The table holds calculated maximum zone-centre phonon frequency without LO shift, density, minimum optical phonon frequency and formation energy. It covers 10 crystals that contain bromine. The calculations used PET-MAD-S 1.6 in UPET.

| crystal | structure | max. phonon at Γ, no LO shift (cm⁻¹) | density (g/cm³) | min. optical phonon at Γ (cm⁻¹) | formation energy (eV/atom) |
|---|---|---|---|---|---|
| Cs2AuSbBr6 | P4/mmm | 148.90 | 4.87 | 20.02 | -1.230 |
| Cs3RbLi2In2Br12 | R3m | 282.81 | 4.28 | -25.62 | -1.744 |
| Ge4P2IBr | Cm | 282.08 | 4.92 | -108.30 | 0.050 |
| Ru2PS2Br | P2_1 | 452.64 | 6.36 | 145.51 | -0.509 |
| K2SnI4BrCl | I4mm | 275.06 | 3.95 | -33.14 | -1.280 |
| Cs2HgGeBr6 | P4/mmm | 162.20 | 4.89 | -102.19 | -1.327 |
| KAgBr2 | P4/mmm | 174.91 | 4.77 | -76.18 | -1.173 |
| Ba5Br8Cl2 | P4/n | 181.13 | 4.36 | 38.15 | -2.746 |
| Cs5RbBr6 | P2/m | 97.55 | 4.29 | 33.79 | -2.123 |
| K2IBr | P4/mmm | 140.36 | 3.31 | 41.04 | -1.908 |

Of all entries, Ru2PS2Br has the highest density: 6.36 g/cm³. At the other end is K2IBr, with 3.31 g/cm³. In most cases a higher formation energy goes with a higher density. This is a tendency, not a law. Not every pair fits. For K2SnI4BrCl the formation energy is -1.280 eV/atom and the density is 3.95 g/cm³. For Ba5Br8Cl2 they are -2.746 eV/atom and 4.36 g/cm³. The density of K2SnI4BrCl is lower, although its formation energy is higher. Negative values in the table are imaginary frequencies. Where one appears, the structure is not stable as given. Some of these crystals exist only as calculations. Whether all of them can be made is not shown here.